The data cover 13 crystals of two elements. Their net spin moment per atom and maximum atomic orbital moment were computed in VASP at the PBEsol+SOC level. These calculations start from structures relaxed with PBEsol.

```json
[
  {"crystal": "FePt3", "structure": "P4/mmm", "net moment per atom (μB)": 0.00, "max. orbital moment of an atom (μB)": 0.037},
  {"crystal": "Ti2Co", "structure": "I4/mmm", "net moment per atom (μB)": 0.06, "max. orbital moment of an atom (μB)": 0.013},
  {"crystal": "VSe2", "structure": "rutile", "net moment per atom (μB)": 0.08, "max. orbital moment of an atom (μB)": 0.004},
  {"crystal": "VPd3", "structure": "I4/mmm", "net moment per atom (μB)": 0.09, "max. orbital moment of an atom (μB)": 0.007},
  {"crystal": "Co3Mo", "structure": "P6_3/mmc", "net moment per atom (μB)": 0.19, "max. orbital moment of an atom (μB)": 0.011},
  {"crystal": "CrB2", "structure": "P6/mmm", "net moment per atom (μB)": 0.22, "max. orbital moment of an atom (μB)": 0.014},
  {"crystal": "MnB2", "structure": "P6/mmm", "net moment per atom (μB)": 0.58, "max. orbital moment of an atom (μB)": 0.001},
  {"crystal": "FeSn", "structure": "P6/mmm", "net moment per atom (μB)": 0.85, "max. orbital moment of an atom (μB)": 0.056},
  {"crystal": "MnSn2", "structure": "P4/mmm", "net moment per atom (μB)": 1.00, "max. orbital moment of an atom (μB)": 0.043},
  {"crystal": "Co3Pt2", "structure": "P-3m1", "net moment per atom (μB)": 1.08, "max. orbital moment of an atom (μB)": 0.098},
  {"crystal": "Co12W", "structure": "Im-3", "net moment per atom (μB)": 1.26, "max. orbital moment of an atom (μB)": 0.070},
  {"crystal": "AmO2", "structure": "fluorite", "net moment per atom (μB)": 1.55, "max. orbital moment of an atom (μB)": 1.617},
  {"crystal": "Fe3Sn", "structure": "P6_3/mmc", "net moment per atom (μB)": 1.64, "max. orbital moment of an atom (μB)": 0.058}
]
```

A larger net spin moment per atom tends to go with a larger maximum atomic orbital moment. The rule does not hold for every pair. Against the trend, the maximum atomic orbital moment of MnB2 is smaller than that of FePt3, at 0.001 μB against 0.037 μB. This holds although the net spin moment per atom of MnB2 is larger, at 0.58 μB against 0.00 μB. Fe3Sn has the largest net spin moment per atom, with 1.64 μB. FePt3 has the smallest, with 0.00 μB.